### Table of energy above the bulk, density of states near the Fermi level and band gap for sheets that contain tin

Below are the energy above the bulk, density of states near the Fermi level and band gap for 10 sheets that contain tin. I computed every value with rev-vdW-DF2 in Quantum ESPRESSO.

| crystal | form | energy above the bulk (J/m²) | DOS within 0.2 eV of the Fermi level (states/eV per atom) | band gap (eV) |
|---|---|---|---|---|
| CuSn2O3 | 2 layers | 0.417 | 0.20 | 0.000 |
| CuSnO2 | 3 layers | 0.287 | 0.26 | 0.000 |
| SiSnPbC | single layer | 0.328 | 0.25 | 0.000 |
| SnPbSe3 | 2 layers | 0.392 | 0.29 | 0.000 |
| CrWSn2S8 | single layer | 0.777 | 0.42 | 0.000 |
| SnPbNF | 2 layers | 0.717 | 0.31 | 0.000 |
| TaSnS4 | 2 layers | 0.339 | 0.42 | 0.000 |
| Si4SnPbC4 | single layer | 0.532 | 0.18 | 0.000 |
| TaSnSe4 | 2 layers | 0.313 | 0.40 | 0.000 |
| SnPbTeSe2 | 2 layers | 0.432 | 0.38 | 0.000 |

Sorting by the energy above the bulk does not bring the density of states near the Fermi level into any recognisable order. Of all rows, CrWSn2S8 shows the highest energy above the bulk, at 0.777 J/m². The lowest energy above the bulk belongs to CuSnO2, at 0.287 J/m².